### Computed volume per atom and formation energy for crystals that contain indium

Calculated volume per atom and formation energy (method SevenNet-0, code SevenNet) are tabulated for 9 crystals that contain indium. Unlike the other columns, the mean atomic mass does not come from the calculations but from the formula.

```
crystal       structure  volume per atom (Å³)  formation energy (eV/atom)  mean atomic mass (u)
GaInCdO4           Imma                 13.20                      −1.562                 51.56
In8NiAg3           P422                 22.30                      −0.054                108.41
In3Sb2As          P-3m1                 27.04                      −0.034                110.48
In3AsO6              R3                 13.32                      −1.376                 51.54
In2Ag2Au3Sn2       Imm2                 23.97                      −0.139                141.52
VIn2CS            P-6m2                 19.03                       0.266                 64.93
Ta3In5            Im-3m                 20.66                       0.282                139.62
LuInO3              R-3                 13.51                      −2.636                 67.56
Ga3InO6              Pc                 10.48                      −1.726                 42.00
```

The volume per atom ranges from 10.48 Å³ for Ga3InO6 to 27.04 Å³ for In3Sb2As. Crystals with a larger volume per atom tend to have a higher mean atomic mass as well. In8NiAg3 has a larger volume per atom than Ta3In5, 22.30 Å³ against 20.66 Å³, but a lower mean atomic mass, 108.41 u against 139.62 u. This runs against the trend. The mean volume per atom is 12.63 Å³ for the 4 crystals that contain oxygen and 22.60 Å³ for all others.